Set: 14 crystals that contain palladium. Quantities: Fermi velocity and density. Source: PBEsol calculations in VASP.

```
crystal                mean Fermi velocity (×10⁵ m/s)  density (g/cm³)
NiPdSi (half-Heusler)                            6.88            7.607
LiTiPd2 (Heusler)                                3.77            7.904
TiPd (P2_1/m)                                    2.98            8.491
AlCuPd2 (P4/mmm)                                 7.12            9.392
InPd (P3m1)                                      5.89            9.782
CoNi2Pd (F-43m)                                  2.11           10.019
Ni2Pd (CdI2 type)                                2.54           10.327
Co2Pd (CdI2 type)                                3.83           10.354
Co2AgPd (P2/m)                                   2.77           10.454
CuPd2Ge (Heusler)                                7.32           10.597
Ti2PdPt (Pmm2)                                   3.16           10.937
GaPd3 (Cu3Au type)                               3.27           11.243
PdRh (R-3m)                                      3.35           12.410
AgPd2Bi (Heusler)                                7.57           12.461
```

Of all entries, AgPd2Bi shows the highest density, 12.461 g/cm³. At the other end is NiPdSi, with 7.607 g/cm³. The density gives no useful guide to the Fermi velocity for these crystals. The density hardly separates PdRh (12.410 g/cm³) from AgPd2Bi (12.461 g/cm³). The Fermi velocity does, at 3.35 ×10⁵ m/s and 7.57 ×10⁵ m/s. Mean density: 9.111 g/cm³ for the 3 crystals that contain titanium, 10.422 g/cm³ for the others.